The table below lists the work function and density of states near the Fermi level of 13 films with (001) faces, calculated with PBE in VASP 6.6.1.

| crystal | crystal structure | film | work function (eV) | DOS within 0.2 eV of the Fermi level (states/eV per atom) |
|---|---|---|---|---|
| Pd(001) | – | 14 Å, Pd at the surface | 5.11 | 2.3 |
| Ge3Se2O4(001) | – | 9 Å, Se at the surface | 4.96 | 0.4 |
| Al2Pd3Pt(001) | – | 7 Å, Pt at the surface | 4.89 | 0.4 |
| AlAs(001) | – | 8 Å, Al at the surface | 4.83 | 0.6 |
| ScAu2(001) | – | 13 Å, Au at the surface | 4.76 | 0.7 |
| Fe(001) | fcc | 8.7 Å | 4.69 | 1.0 |
| InSb2(001) | – | 7 Å, Sb at the surface | 4.55 | 0.8 |
| LaMn2Se3(001) | – | 9 Å, Mn at the surface | 4.42 | 0.4 |
| Ti3BSe2(001) | – | 9 Å, B at the surface | 4.22 | 0.7 |
| TaAl12(001) | Im-3 | 11.5 Å | 4.13 | 0.4 |
| In(001) | bcc | 5.7 Å | 4.01 | 0.6 |
| ReTe2(001) | Pa-3 | 6.5 Å | 3.97 | 0.6 |
| Ti3Se2S(001) | – | 9 Å, S at the surface | 3.88 | 1.0 |

At the top of the work function range sits Pd(001) with 5.11 eV. At the bottom is Ti3Se2S(001) with 3.88 eV. No clear relation between work function and density of states near the Fermi level shows up in this table.